Listed below are 15 crystals that contain rubidium together with their band gap and volume per atom, as calculated in CP2K at the LDA level.

| crystal | structure | band gap (eV) | volume per atom (Å³) |
|---|---|---|---|
| RbLaSn2O6 | I-42m | 1.5 | 13.072 |
| RbKPb2O3 | R-3m | 1.3 | 22.095 |
| RbScS2 | R-3m | 1.4 | 22.675 |
| RbLaSi4 | C222_1 | 0.0 | 22.685 |
| RbKAl2Cl8 | Cmmm | 3.7 | 24.650 |
| CsRbAgSbCl6 | F-43m | 0.9 | 28.138 |
| Rb2Ge2Br3Cl3 | P-4m2 | 0.2 | 28.758 |
| Rb2ScTlCl6 | Fm-3m | 3.0 | 30.476 |
| RbCdBr3 | cubic perovskite | 0.6 | 31.523 |
| Rb2Sn2BrCl5 | Cmmm | 0.4 | 32.698 |
| Rb2HgSnTe4 | I-42m | 0.4 | 33.795 |
| RbAg2SbTe4 | I-42m | 0.0 | 33.837 |
| Rb2AgBiBr6 | P4/mmm | 0.0 | 34.331 |
| RbBi2 | cubic Laves | 0.0 | 35.286 |
| CsRbSnI6 | F-43m | 0.0 | 40.325 |

Of the crystals in the table, 5 contain chlorine. Their band gap averages 1.6 eV, against 0.5 eV for the others. The volume per atom and the band gap tend to move in opposite directions: a larger volume per atom mostly goes with a smaller band gap. The trend does not hold for RbCdBr3 and RbLaSi4. Although the volume per atom of RbCdBr3 is larger (31.523 Å³ against 22.685 Å³), its band gap of 0.6 eV is larger than the 0.0 eV of RbLaSi4. Band gaps from LDA should be read as usually somewhat smaller than measured values.